**Defect formation energy and maximum gap near the Fermi level across point defects in crystals that contain magnesium**

Each row holds one of 14 point defects in crystals that contain magnesium, with its defect formation energy and maximum gap near the Fermi level as calculated by PBEsol in SIESTA.

```
crystal      crystal structure                                                                             defect  defect formation energy (eV)  max. gap near the Fermi level (eV)
MgTa2O6               P4_2/mnm                                          O vacancy (site 2 of 2), cell of 35 atoms                           6.8                               2.231
Na2MgZnAs2               P-4m2            H interstitial, −2% biaxial strain in the (001) plane, cell of 25 atoms                           1.2                               0.243
Mg3Cd3Se2S4                 Cm                         Cd-on-Mg antisite (next to 5 S and 1 Se), cell of 36 atoms                           1.8                               0.497
Mg4ZnCdAs4                  P1                         As vacancy (next to 1 Cd, 4 Mg and 2 Zn), cell of 29 atoms                           2.4                               0.238
MgCdTe2                   P3m1                                                       Cd vacancy, cell of 35 atoms                           2.7                               1.489
MgCdI4                       –                         I vacancy (next to 2 Cd and 1 Mg), sheet, cell of 35 atoms                           3.1                               2.432
MgZnO2                    P3m1                                          O vacancy (site 5 of 6), cell of 47 atoms                           4.1                               1.521
MgZnHgTe3                 P3m1                                                Mg-on-Zn antisite, cell of 24 atoms                          -1.1                               0.662
MgCd3Te2Se2                 Pm                                                  Te interstitial, cell of 33 atoms                           1.4                               0.646
MgZnTe2                   P3m1                                                       Zn vacancy, cell of 35 atoms                           2.3                               1.541
MgZn3S4                   P3m1  S vacancy (site 3 of 4), +1% biaxial strain in the (0001) plane, cell of 31 atoms                           4.4                               2.076
MgTaNbO6               P-42_1m                                                       Mg vacancy, cell of 35 atoms                           8.8                               2.506
MgZn2Cd2S5                 R3m                                  Cd-on-Zn antisite (site 1 of 2), cell of 30 atoms                           0.3                               1.727
RbMgF3                P6_3/mmc                                          F vacancy (site 2 of 2), cell of 29 atoms                           7.2                               4.938
```

As a rule, though not without exceptions, the maximum gap near the Fermi level is larger where the defect formation energy is higher. The As vacancy in Mg4ZnCdAs4 and the Cd-on-Zn antisite in MgZn2Cd2S5 run against this tendency: the As vacancy in Mg4ZnCdAs4 has the higher defect formation energy (2.4 eV against 0.3 eV), yet its maximum gap near the Fermi level is smaller (0.238 eV against 1.727 eV). The maximum gap near the Fermi level ranges from 0.238 eV for the As vacancy in Mg4ZnCdAs4 to 4.938 eV for the F vacancy in RbMgF3.

The data set treats every defect as neutral and takes the pure elements as the source and sink of exchanged atoms.